# Calculated maximum zone-centre phonon frequency without LO shift, minimum optical phonon frequency and bulk modulus of crystals that contain gallium

UPET was used with PET-OMat-S to calculate the maximum zone-centre phonon frequency without LO shift, minimum optical phonon frequency and bulk modulus of the 9 crystals that contain gallium tabulated below. The mean atomic mass is not a calculated result. It follows directly from the chemical formula.

```
crystal             max. phonon at Γ, no LO shift (cm⁻¹)  mean atomic mass (u)  min. optical phonon at Γ (cm⁻¹)  bulk modulus (GPa)
GaFe6Si (R-3m)                                       338                 54.11                              133              164.15
V6GaPb (Pm-3)                                        231                 72.82                               79              139.43
GaCuS2 (I-42d)                                       342                 49.35                               76               75.47
Ga3AsPN (P3m1)                                       547                 54.85                               62               80.24
CaZn3Ga (I4mm)                                       201                 61.19                               60               55.61
Ga2In2Bi3As (Pmm2)                                   187                133.87                               21               34.98
Hf3Ga2W3 (R32)                                       222                153.30                               18              151.45
Y4Sc3GaN8 (P2/m)                                     588                 42.02                              −72              163.99
GaIn2As2P (Immm)                                     206                 80.03                             −126               60.46
```

There is a broad tendency for a higher maximum zone-centre phonon frequency without LO shift to go with a higher bulk modulus. GaCuS2 and Hf3Ga2W3 go against this tendency. The maximum zone-centre phonon frequency without LO shift of GaCuS2 is higher (342 cm⁻¹ compared with 222 cm⁻¹), but its bulk modulus, at 75.47 GPa, is lower than the 151.45 GPa of Hf3Ga2W3. Of the crystals listed, Ga2In2Bi3As has the lowest bulk modulus (34.98 GPa) and GaFe6Si the highest (164.15 GPa).

Phonon frequencies are listed as real numbers, with imaginary frequencies recorded as negative values. Any negative value therefore marks a structure that is not stable in this form.